### Ionisation energy, band gap and electron affinity of films with (11-20) faces that contain nitrogen

Below, 10 films with (11-20) faces that contain nitrogen with their ionisation energy, band gap and electron affinity, each value calculated at the PBEsol level in GPAW. All calculations use structures relaxed previously with PBE.

| crystal | crystal structure | film | ionisation energy (eV) | band gap (eV) | electron affinity (eV) |
|---|---|---|---|---|---|
| ScGaN2(11-20) | P3m1 | 6.8 Å | 4.5 | 1.956 | 2.5 |
| Al5Ga3B2N10(11-20) | – | 8 Å, B at the surface | 5.4 | 2.114 | 3.3 |
| AlBPN(11-20) | P3m1 | 6.3 Å | 5.3 | 1.862 | 3.4 |
| AlGaPN(11-20) | R3m | 3.5 Å | 5.9 | 2.391 | 3.5 |
| Al5Ga2N7(11-20) | – | 11 Å, Ga at the surface | 6.1 | 2.594 | 3.5 |
| GaAlN2(11-20) | – | 8 Å, Ga at the surface | 5.8 | 2.065 | 3.7 |
| Al5Ga3In2N10(11-20) | – | 8 Å, In at the surface | 5.3 | 1.254 | 4.0 |
| Ga2PN(11-20) | – | 8 Å, N at the surface | 5.2 | 0.851 | 4.3 |
| InAlN2(11-20) | – | 7 Å, Al at the surface | 5.5 | 1.059 | 4.5 |
| GaInN2(11-20) | – | 7 Å, Ga at the surface | 5.7 | 0.819 | 4.9 |

Of all entries, GaInN2(11-20) has the largest electron affinity, at 4.9 eV. ScGaN2(11-20) has the smallest, at 2.5 eV. There is an inverse tendency between electron affinity and band gap. Where the electron affinity is larger, the band gap is mostly smaller. Al5Ga2N7(11-20) goes against this: its electron affinity is larger than that of ScGaN2(11-20) (3.5 eV against 2.5 eV), yet its band gap is larger (2.594 eV against 1.956 eV). For the 3 entries that contain indium, the average electron affinity comes to 4.5 eV, and for the remainder to 3.5 eV.